This table contains minimum direct gaps of 11 crystals of space group Pnma. The values come from HSE06@PBE calculations run in GPAW. Structures used here come from an earlier relaxation with r2SCAN. The column for mean atomic mass is computed from the formula alone.

```
crystal  mean atomic mass (u)  minimum direct gap (eV)
Sr2Sn                   97.98                     0.63
CaLiN                   20.34                     2.45
CdSnO3                  55.82                     2.49
KNaTe                   63.23                     2.76
MgInBr3                 75.77                     2.97
LaInO3                  60.35                     4.25
BaH2                    46.45                     4.42
SrZrO3                  45.37                     5.69
SrHfO3                  62.82                     6.07
BaCl2                   69.41                     6.36
CaF2                    26.02                     9.96
```

Of all entries, CaF2 shows the largest minimum direct gap (9.96 eV) and Sr2Sn the smallest (0.63 eV). In this table, minimum direct gap and mean atomic mass appear unrelated. With almost equal minimum direct gap values, 2.45 eV for CaLiN and 2.49 eV for CdSnO3, the two differ clearly in mean atomic mass: 20.34 u against 55.82 u.